**Computed degree of spin polarisation near the Fermi level and maximum atomic spin moment for crystals that contain iron**

Listed below are 7 crystals that contain iron with their degree of spin polarisation near the Fermi level and maximum atomic spin moment, all calculated with rVV10 using VASP. Before these calculations, the structures were relaxed with PBE.

| crystal | structure | degree of spin polarisation (%) | max. spin moment of an atom (μB) |
|---|---|---|---|
| Zn2FePd | P4/mmm | 49 | 2.3 |
| Mn2FeGe | Ama2 | 10 | 1.6 |
| GaInFeO4 | R3m | 93 | 3.6 |
| Sr2Fe2O5 | P4/mmm | 74 | 3.2 |
| FeNi | P4/mmm | 37 | 2.6 |
| Fe4Co3Ni | I4/mmm | 73 | 2.7 |
| FeCoNiPt | Pmmm | 46 | 2.9 |

The values of degree of spin polarisation near the Fermi level span from 93 % for GaInFeO4 down to 10 % for Mn2FeGe. Crystals with a higher degree of spin polarisation near the Fermi level tend to have a larger maximum atomic spin moment. Zn2FePd and FeNi are one exception to this tendency: Zn2FePd has the higher degree of spin polarisation near the Fermi level (49 % against 37 %), yet its maximum atomic spin moment is smaller (2.3 μB against 2.6 μB).